Crystals of four elements: calculated formation energy, mean nearest-neighbour distance and minimum direct gap

For 8 crystals of four elements, we calculated the formation energy, mean nearest-neighbour distance and minimum direct gap with PBEsol+D3(BJ), using GPAW, and the results are collected in the table below. No calculation is needed for the mean atomic mass, which follows from the formula of each crystal.

| crystal | structure | formation energy (eV/atom) | mean atomic mass (u) | mean nearest-neighbour distance (Å) | minimum direct gap (eV) |
|---|---|---|---|---|---|
| MgCd3TeSe3 | P3m1 | -0.55 | 90.76 | 2.6043 | 0.679 |
| Ga8Te2Se3S3 | P3m1 | -0.50 | 71.63 | 2.4352 | 0.547 |
| Ga4TeSeS2 | P3m1 | -0.52 | 68.70 | 2.4215 | 0.163 |
| AlIn2AsP2 | P3m1 | -0.22 | 65.58 | 2.4673 | 0.780 |
| Al2InAs2P | I-4m2 | -0.31 | 58.27 | 2.4351 | 1.261 |
| Ba2NaBrO6 | Fm-3m | -1.60 | 47.35 | 2.0682 | 0.752 |
| B3SbAsP | P3m1 | 0.06 | 43.35 | 2.0265 | 1.644 |
| Li2ZnGeO4 | C2/m | -1.91 | 26.99 | 1.9653 | 2.906 |

The minimum direct gap and the mean atomic mass largely run against each other, so a larger minimum direct gap mostly comes with a lower mean atomic mass. The trend does not hold for MgCd3TeSe3 and Ga4TeSeS2. Although the minimum direct gap of MgCd3TeSe3, 0.679 eV, is larger than that of Ga4TeSeS2, 0.163 eV, its mean atomic mass is higher, at 90.76 u against 68.70 u. For the 3 crystals that contain selenium, the mean minimum direct gap comes to 0.463 eV, against 1.469 eV for all others. The minimum direct gap ranges from 0.163 eV for Ga4TeSeS2 up to 2.906 eV for Li2ZnGeO4.